Below are 10 crystals that contain silicon. Their minimum direct gaps were calculated using WC as implemented in SIESTA. Relaxation of the structures had been done with PBE ahead of these runs. The mean atomic mass is not a calculated result but follows from the formula.

```
crystal      structure  minimum direct gap (eV)  mean atomic mass (u)
Zr3SiO8           Pmm2                    2.637                  35.8
SiGe               R3m                    0.666                  50.4
SiGe       zinc blende                    1.340                  50.4
ZrSiO4          I4_1/a                    4.136                  30.6
ZrSiGeO6            P2                    4.525                  32.0
ZrTiSi2O8        I-4m2                    2.510                  26.9
Si2Sn             Imm2                    0.621                  58.3
YScSi2O7          C2/m                    4.414                  27.5
SiGe              P3m1                    0.561                  50.4
Si3Ge             C2/m                    0.775                  39.2
```

Crystals with a higher mean atomic mass tend to have a smaller minimum direct gap. The tendency does not hold for ZrSiGeO6 against ZrTiSi2O8: the mean atomic mass is higher for ZrSiGeO6 (32.0 u against 26.9 u), whereas its minimum direct gap is larger (4.525 eV against 2.510 eV). The mean minimum direct gap is 3.644 eV for the 5 crystals that contain oxygen and 0.793 eV for the others. The minimum direct gap ranges from 0.561 eV for SiGe (P3m1) to 4.525 eV for ZrSiGeO6.